For this exercise I calculated the band gaps of 10 crystals that contain iodine with revPBE, running SIESTA 5.4.2, and collected the results in the table below. All calculations start from structures relaxed with another method, PBEsol. Only the mean atomic mass is not a calculated result here. The formula determines it.

| crystal | structure | mean atomic mass (u) | band gap (eV) |
|---|---|---|---|
| BaScIO2 | Cmcm | 68.24 | 3.2 |
| La2Al2I | P6_3/mmc | 91.74 | 0.0 |
| NaCaI3 | Pnma | 88.75 | 3.7 |
| K2AgBiI6 | Fm-3m | 115.64 | 0.7 |
| K2AuBiI6 | Fm-3m | 124.55 | 0.0 |
| Cs2Pb2I3Br3 | Pmm2 | 130.06 | 1.5 |
| CsCaI3 | Pnma | 110.74 | 3.7 |
| CsPbI3 | Pnma | 144.16 | 2.6 |
| CaTiAsI | Pmm2 | 72.44 | 0.0 |
| K2CuBiI6 | Fm-3m | 111.21 | 0.3 |

The series K2CuBiI6 0.3 eV, K2AgBiI6 0.7 eV, K2AuBiI6 0.0 eV replaces one element by the next ones down its group. The band gap does not rise or fall consistently along it. In this table, mean atomic mass and band gap are not related in any clear way.